In this exercise we work with 14 films that contain niobium, whose mean nearest-neighbour distance and density of states near the Fermi level were computed at the PBEsol level in Quantum ESPRESSO.

```
crystal         crystal structure                    film  mean nearest-neighbour distance (Å)  DOS within 0.2 eV of the Fermi level (states/eV per atom)
Nb2C(10-10)             CdI2 type                   8.1 Å                                 2.14                                                        0.9
NbSi2C3(11-20)               P3m1                   4.7 Å                                 1.86                                                        0.2
TaNbC2(100)                  C2/m                  15.7 Å                                 2.17                                                        0.4
NbSiC2(11-20)              P6_3mc                   4.8 Å                                 1.88                                                        0.2
NbVSe4(100)                  Cmmm                  17.3 Å                                 2.44                                                        0.7
Nb2CrCN2(001)                Immm                   9.2 Å                                 2.07                                                        0.4
TiNbN2(11-20)               P-6m2                   7.3 Å                                 2.06                                                        0.5
Nb4C3(11-20)                  R3m                   6.2 Å                                 2.07                                                        0.8
NbN(11-20)                      –  9 Å, Nb at the surface                                 2.14                                                        0.6
HfNbO4(100)                 I-4m2                   6.0 Å                                 1.95                                                        0.5
TiNbC(11-20)                 P3m1                   6.1 Å                                 2.06                                                        0.9
NbCu(10-10)             NiAs type                  13.8 Å                                 2.40                                                        0.7
NbNi3(100)                 I4/mmm                   5.4 Å                                 2.47                                                        1.2
NbMo5(010)                   Cmmm                   4.5 Å                                 2.54                                                        1.0
```

Next, set density of states near the Fermi level against mean nearest-neighbour distance. On the whole, the crystals with a higher density of states near the Fermi level are those with a larger mean nearest-neighbour distance. Against the tendency, TiNbC(11-20) combines a higher density of states near the Fermi level than TaNbC2(100) (0.9 states/eV per atom against 0.4 states/eV per atom) with a mean nearest-neighbour distance that is smaller (2.06 Å against 2.17 Å).